### Table of density of states near the Fermi level, density and volume per atom for crystals of space group P-6m2

This table covers 13 crystals of space group P-6m2. The density of states near the Fermi level, density and volume per atom shown for each were calculated with PBEsol, with Quantum ESPRESSO as the code.

```
crystal	DOS within 0.2 eV of the Fermi level (states/eV per atom)	density (g/cm³)	volume per atom (Å³)
ZrNb2RuN4	0.470	8.513	10.586
V3N	1.069	6.256	11.071
TaNbCN	0.491	11.370	10.948
Hf2TaNbN4	0.341	13.116	10.870
MgNi4Si2Pb	0.299	7.978	13.593
Ti2SiSn	0.813	5.883	17.114
Hf2NbVN4	0.456	11.114	10.400
CsLaTi2S6	0.280	4.403	21.116
Ga2NiSnO6	0.115	6.205	11.049
Ta3V2N5	0.116	12.128	9.787
TaNb2CN2	0.399	10.396	10.829
Ti2SiPb	0.613	7.145	19.234
Sc2TiAgN4	0.196	4.923	12.719
```

On the whole, the density goes down as the volume per atom goes up: where the volume per atom is larger, the density is mostly lower. One exception is TaNbCN compared with ZrNb2RuN4: TaNbCN has the larger volume per atom of the two (10.948 Å³ against 10.586 Å³), yet its density is higher (11.370 g/cm³ against 8.513 g/cm³).

Although each atom in TaNbCN takes up more room than in ZrNb2RuN4, TaNbCN is denser, because its mean atomic mass is higher: 75.0 u compared with 54.3 u. Likewise, Hf2TaNbN4 has a larger volume per atom than Hf2NbVN4 (10.870 Å³ vs. 10.400 Å³) but a density that is higher (13.116 g/cm³ vs. 11.114 g/cm³). Hf2TaNbN4 has the larger volume per atom but still the higher density, since its atoms weigh 85.9 u on average, compared with 69.6 u in Hf2NbVN4.